# A survey of density of states near the Fermi level and maximum atomic spin moment in crystals that contain manganese

The table below lists the calculated density of states near the Fermi level and maximum atomic spin moment of 12 crystals that contain manganese, obtained with LDA (VWN) in FLEUR. The structures used here come from a prior relaxation with PBE. The mean atomic mass is not a calculated result but follows directly from the chemical formula.

```
crystal              mean atomic mass (u)  DOS within 0.2 eV of the Fermi level (states/eV per atom)  max. spin moment of an atom (μB)
MnO (rock salt)                     35.47                                                        0.5                               4.1
Mn3Si (Fm-3m)                       48.22                                                        1.7                               0.0
Mn3Ge (Cu3Au type)                  59.36                                                        1.2                               1.7
MnNi2Ge (Heusler)                   61.24                                                        0.7                               3.3
MnGa (P4/mmm)                       62.33                                                        0.5                               2.4
MnSe (rock salt)                    66.95                                                        0.6                               4.0
ZrMn2 (cubic Laves)                 67.03                                                        1.3                               0.7
Mn4Zn3Au (P4/mmm)                   76.61                                                        0.7                               3.5
LaMnFe (Imma)                       83.23                                                        1.2                               2.4
MnNi2Au (Pmm2)                      92.32                                                        1.0                               3.4
Mn2CdHg (Heusler)                  105.72                                                        0.6                               3.7
MnFePt2 (I-4m2)                    125.24                                                        0.8                               3.4
```

Of all entries, MnO shows the largest maximum atomic spin moment, 4.1 μB, and Mn3Si the smallest, 0.0 μB. Looking down the table, the crystals with a larger maximum atomic spin moment mostly show a lower density of states near the Fermi level. Still, there are departures from the trend, such as Mn4Zn3Au and MnGa. Here Mn4Zn3Au has the larger maximum atomic spin moment, at 3.5 μB against 2.4 μB, while its density of states near the Fermi level is higher, at 0.7 states/eV per atom against 0.5 states/eV per atom.